**A table of band gap, effective hole mass and volume per atom for crystals of three elements**

For 14 crystals of three elements, the table gives the band gap, effective hole mass and volume per atom. These are calculated values, obtained with PBE in VASP 6.6.1.

| crystal | structure | band gap (eV) | hole mass (mₑ) | volume per atom (Å³) |
|---|---|---|---|---|
| InBN2 | Cm | 0.786 | 0.35 | 10.39 |
| ZrHf2O6 | P-3m1 | 3.505 | 0.72 | 10.97 |
| Li3AuO2 | R-3c | 3.150 | 1.87 | 11.99 |
| YTaO4 | Pbcn | 3.341 | 3.16 | 13.04 |
| TaBiO4 | I4_1/a | 3.409 | 1.43 | 13.81 |
| Li4PH | I4_1/a | 1.192 | 1.32 | 14.20 |
| SiSn3C4 | P-43m | 1.593 | 0.51 | 14.72 |
| La2TiO5 | Pnma | 3.332 | 2.30 | 15.69 |
| Na2Sn2O3 | R-3m | 1.546 | 0.24 | 18.81 |
| Na2MnCl4 | Pbam | 2.075 | 2.76 | 23.21 |
| Zn5PbSe6 | P3m1 | 0.708 | 0.42 | 25.81 |
| Al4GaSb5 | R3m | 0.535 | 0.11 | 30.21 |
| Pb3TeSe2 | Immm | 0.443 | 0.13 | 31.85 |
| Ba4Se3O | Pm-3m | 1.385 | 1.27 | 33.91 |

As a rule, the effective hole mass is larger where the band gap is larger, with some exceptions. Compare ZrHf2O6 and Na2MnCl4. The band gap is larger for ZrHf2O6 (3.505 eV against 2.075 eV), but the effective hole mass of ZrHf2O6 is smaller (0.72 mₑ against 2.76 mₑ), contrary to the trend.